Here is a table of 8 crystals of space group Cm with their volume per atom and minimum optical phonon frequency, all calculated with MACE-MPA-0 in MACE 0.3.16.

```
crystal        volume per atom (Å³)  min. optical phonon at Γ (cm⁻¹)
LuAlGa2O6                     11.74                            71.56
TaNbSe5                       34.04                           −42.89
ZnSn5O6                       19.36                            38.78
Pb2Sb2Te3S2                   33.75                          −117.08
SiGe2PbSe5                    25.82                          −264.07
AlInO3                        11.72                            75.23
Si4Ge7Sn                      23.29                            70.79
Ca2Si2AsP2Cl3                 25.24                          −117.48
```

Crystals with a higher minimum optical phonon frequency tend to have a smaller volume per atom, though this is a tendency rather than a strict rule. An example that does not fit is TaNbSe5 against SiGe2PbSe5: −42.89 cm⁻¹ against −264.07 cm⁻¹ in minimum optical phonon frequency, but 34.04 Å³ against 25.82 Å³ in volume per atom, so the volume per atom of TaNbSe5 is larger. LuAlGa2O6 and Si4Ge7Sn have nearly the same minimum optical phonon frequency (71.56 cm⁻¹ and 70.79 cm⁻¹), but their volumes per atom differ clearly, at 11.74 Å³ and 23.29 Å³.

Any negative phonon frequency in the table corresponds to an imaginary frequency, which means this form of the structure is not stable.